# Change in volume per atom and distance to the site's neighbours calculated for point defects in crystals that contain germanium

For 11 point defects in crystals that contain germanium we calculated the change in volume per atom and distance to the site's neighbours with LDA, using CP2K. The results are collected in the table below.

```
crystal     crystal structure                                                               defect  change in volume (%)  mean distance to neighbours (Å)
GeO2                   rutile                                                             12.5% Se                 3.523                             1.99
SiGe3                     R3m                                            P-doped, cell of 28 atoms                −0.978                             2.35
Si7Ge                   P-42m  Ga-doped, +2.4% biaxial strain in the (001) plane, cell of 32 atoms                 0.129                             2.40
Si5Ge2                   Imm2                                           As-doped, cell of 28 atoms                −0.245                             2.41
GeSn              zinc blende                                           Ga-doped, cell of 32 atoms                −1.408                             2.45
Si13Ge                     Cm                                           In-doped, cell of 28 atoms                 1.948                             2.53
SiGe5Sn2                 P3m1                                                             12.5% In                −0.037                             2.54
Si2GeSn                  P3m1                                                             5.56% In                 1.230                             2.63
Mg2Ge            antifluorite                                           Ag-doped, cell of 24 atoms                −0.931                             2.75
GeSb2Te2S2                R3m                                           Mg-doped, cell of 28 atoms                −1.798                             2.79
GeSn4Se5S5               P3m1                                                             8.33% Bi                 0.413                             2.79
```

The data show no consistent trend linking the change in volume per atom to the distance to the site's neighbours.